**Crystals of space group C2/m: minimum optical phonon frequency and transverse speed of sound**

For 14 crystals of space group C2/m, the table gives the minimum optical phonon frequency and transverse speed of sound obtained from SevenNet-0 calculations in SevenNet 0.13.0.

| crystal | min. optical phonon at Γ (cm⁻¹) | transverse speed of sound (km/s) |
|---|---|---|
| Cs2CuAuO2 | 36.0 | 1.13 |
| Al3CoIr2 | 70.3 | 1.65 |
| Ba2SiN2Cl2 | 51.2 | 1.71 |
| Cu2PtRh | 101.8 | 2.08 |
| MgHfO3 | 55.4 | 2.38 |
| Ti3Al2Ga | 118.2 | 2.38 |
| AlInCu2O4 | 99.4 | 2.89 |
| AlGa2Cu3O6 | 63.0 | 3.06 |
| TiTaNbO6 | 33.3 | 3.28 |
| Mg2V2O7 | 65.5 | 3.30 |
| Ta3Nb2C5 | 78.2 | 3.38 |
| ZrHfTi4N6 | 103.5 | 3.98 |
| Li3Al2GaO6 | 167.2 | 4.35 |
| Sc6AlInN8 | -136.8 | 4.83 |

In this table, the transverse speed of sound and the minimum optical phonon frequency show no clear relation. For reading the table: a negative phonon frequency represents an imaginary one. The presence of such a frequency means the structure is not stable in this form.